We calculated the minimum direct gaps of 8 crystals of three elements with r2SCAN in GPAW and give the results in the table. These values rest on structures relaxed earlier with PBEsol. Unlike the other columns, the mean atomic mass comes from the formula, not from the calculations.

| crystal | mean atomic mass (u) | minimum direct gap (eV) |
|---|---|---|
| Ga3AsP2 (Cm) | 57.7 | 1.769 |
| LiScO2 (I4_1/amd) | 21.0 | 4.552 |
| TaBiO4 (Cmmm) | 75.7 | 2.049 |
| ScAlP2 (P3m1) | 33.5 | 2.140 |
| Na3IO (Pm-3m) | 42.4 | 2.815 |
| Ca3ZnO4 (Pm-3m) | 31.2 | 1.873 |
| Pb4SeS3 (Pm-3m) | 125.5 | 0.435 |
| CuInS2 (I-42d) | 60.6 | 0.369 |

No crystal here has a minimum direct gap above that of LiScO2, which is 4.552 eV, and none has one below that of CuInS2, which is 0.369 eV. The mean atomic mass and the minimum direct gap tend to run against each other. A higher mean atomic mass usually comes with a smaller minimum direct gap. TaBiO4 and Ga3AsP2 go the other way. Although the mean atomic mass of TaBiO4 is higher (75.7 u versus 57.7 u), its minimum direct gap of 2.049 eV is larger than the 1.769 eV found for Ga3AsP2. The 4 crystals that contain oxygen have a mean minimum direct gap of 2.822 eV, the others one of 1.178 eV.